### Basal-plane thermal expansion coefficient at 300 K, elastic constant C13 and heat capacity at 300 K for a set of crystals of space group R-3m

The table covers 18 crystals of space group R-3m. Their basal-plane thermal expansion coefficient at 300 K, elastic constant C13 and heat capacity at 300 K were not measured but calculated, using PBEsol as implemented in VASP.

```
crystal  basal-plane thermal expansion coefficient at 300 K (×10⁻⁶/K)  C13 (GPa)  isobaric heat capacity at 300 K (J/(K·mol of atoms))
LuTlTe2                                                         14.22      26.58                                                 25.18
RbLuSe2                                                         13.32      23.56                                                 24.75
K4CdP2                                                          34.31       8.36                                                 24.68
Sr2PI                                                           15.26      19.12                                                 24.61
KYSe2                                                           13.15      22.52                                                 24.58
KBiS2                                                           17.97      26.79                                                 24.49
YTlS2                                                           12.54      33.95                                                 24.20
Ca2PCl                                                          19.23      21.89                                                 24.13
CsLuS2                                                          13.46      26.80                                                 24.02
RbLuS2                                                          12.10      27.19                                                 23.93
KLuS2                                                           11.96      26.37                                                 23.80
Li                                                              32.43       6.27                                                 23.45
YCuO2                                                            2.53      94.72                                                 20.33
ZrTiN2                                                           6.91     191.84                                                 19.60
GaCuO2                                                           9.28     107.03                                                 19.55
ZrTaC2                                                           5.20     172.96                                                 18.79
MgGeN2                                                           8.93      54.93                                                 18.50
LiAlO2                                                           9.51      32.00                                                 17.35
```

Where the heat capacity at 300 K was higher, the basal-plane thermal expansion coefficient at 300 K was mostly larger too. Not every pair followed it. KYSe2 had a higher heat capacity at 300 K than Li (24.58 J/(K·mol of atoms) against 23.45 J/(K·mol of atoms)), but a basal-plane thermal expansion coefficient at 300 K of 13.15 ×10⁻⁶/K, which was smaller than the 32.43 ×10⁻⁶/K of Li.

K4CdP2 and Sr2PI showed that a similar heat capacity at 300 K (24.68 J/(K·mol of atoms) against 24.61 J/(K·mol of atoms)) need not mean a similar basal-plane thermal expansion coefficient at 300 K: they had 34.31 ×10⁻⁶/K and 15.26 ×10⁻⁶/K. The series KLuS2 23.80 J/(K·mol of atoms), RbLuS2 23.93 J/(K·mol of atoms), CsLuS2 24.02 J/(K·mol of atoms) differed in only one element, taken from successive rows of one group, and its heat capacity at 300 K increased step by step.